I calculated the effective electron mass and mean nearest-neighbour distance of 9 crystals of space group Pm that contain selenium with rev-vdW-DF2 in Quantum ESPRESSO, and the results are in the table below. Unlike the other columns, the mean atomic mass was not calculated but taken from the formula.

```
crystal      mean atomic mass (u)  electron mass (mₑ)  mean nearest-neighbour distance (Å)
Sn2Pb2Se3S                  115.1                0.21                                 2.84
Ge3SnTe2Se2                  93.7                0.20                                 2.71
Ge2Sn2TeSe3                  93.4                0.29                                 2.69
Ge3SnSe4                     81.6                0.23                                 2.60
Ge4TeSe2S                    76.0                0.27                                 2.56
Ge8Se7S                      72.9                0.24                                 2.56
GeSnSeS                      75.6                0.30                                 2.55
Ge4TeSeS2                    70.2                0.31                                 2.53
Ge3SnSe2S2                   69.8                0.24                                 2.51
```

The mean nearest-neighbour distance ranges from 2.51 Å for Ge3SnSe2S2 to 2.84 Å for Sn2Pb2Se3S. Crystals with a larger mean nearest-neighbour distance mostly have a higher mean atomic mass as well. Compare Ge8Se7S and GeSnSeS: the mean nearest-neighbour distance is larger for Ge8Se7S (2.56 Å, against 2.55 Å), but the mean atomic mass is lower (72.9 u, against 75.6 u).